Listed here are 7 crystals of space group R3 together with their band gaps, as calculated in GPAW 26.7.0 at the LDA level. Structural relaxation was carried out separately, with PBE, before these values were calculated. No calculation is needed for the mean atomic mass, which is determined by the formula.

```
crystal     mean atomic mass (u)  band gap (eV)
Co3PtSi3Ge                 66.10           0.00
Co3PdSi3Ge                 55.01           0.00
Li2NbBiO6                  41.18           1.44
MgHfZnSiO6                 39.23           3.82
Li2NbSbO6                  32.45           2.85
Li2NbAsO6                  27.77           2.71
Li2NbPO6                   23.38           3.08
```

The mean atomic mass and the band gap tend to move in opposite directions across the table. The tendency does not hold for MgHfZnSiO6 and Li2NbAsO6. Although MgHfZnSiO6 has a larger band gap (3.82 eV, against 2.71 eV for Li2NbAsO6), its mean atomic mass of 39.23 u is higher than the 27.77 u of Li2NbAsO6.

With LDA, calculated band gaps typically fall short of the measured ones.